### Ionisation energy, band gap and electron affinity for a set of films that contain oxygen

This section reports the ionisation energy, band gap and electron affinity of 14 films that contain oxygen. The values were computed at the revPBE level using SIESTA. Each crystal structure had first been relaxed using PBE.

```
crystal          crystal structure    film  ionisation energy (eV)  band gap (eV)  electron affinity (eV)
BaAu2PbO4(010)                C2/m   3.8 Å                    5.05           0.62                   4.430
Ta2O5(010)                    Pmmn  19.7 Å                    5.31           1.00                   4.312
TaBiO4(110)               I4_1/amd   8.0 Å                    7.14           2.97                   4.170
AlGaO3(100)                   C2/m  15.7 Å                    6.80           2.64                   4.156
Ga2O3(0001)                   R-3c   9.1 Å                    6.70           2.71                   3.987
SrZrTiPbO6(100)                I-4  11.4 Å                    5.55           2.57                   2.978
ZrO2(100)                   Pca2_1  10.6 Å                    6.69           3.75                   2.937
Mg2CdO3(010)                  Immm   9.0 Å                    4.71           1.86                   2.854
ZrHfO4(100)                  I-4m2   6.0 Å                    6.22           3.60                   2.616
NaNbO2(11-20)             P6_3/mmc   7.4 Å                    1.94           0.15                   1.793
LaSO(110)                     Cmce   8.2 Å                    3.43           2.04                   1.383
La2O3(0001)                  P-3m1  18.6 Å                    5.26           4.03                   1.231
HfO2(010)                   P2_1/c   7.8 Å                    3.42           2.25                   1.172
Cs2CuAgO2(010)                C2/m  11.8 Å                    2.03           1.24                   0.786
```

The band gap ranges from 0.15 eV for NaNbO2(11-20) to 4.03 eV for La2O3(0001). Crystals with a larger band gap tend to have a higher ionisation energy as well. The tendency does not hold for La2O3(0001) and AlGaO3(100). Of the two, La2O3(0001) has the larger band gap, at 4.03 eV compared with 2.64 eV. Its ionisation energy, however, is lower: 5.26 eV compared with 6.80 eV. HfO2(010) and Ta2O5(010) likewise do not follow the tendency. With 2.25 eV, HfO2(010) has a larger band gap than Ta2O5(010), which reaches 1.00 eV. The ionisation energy of HfO2(010) is nonetheless lower, at 3.42 eV against 5.31 eV. Averaged over the 3 crystals that contain zirconium, the band gap is 3.31 eV. The remaining crystals average 1.96 eV.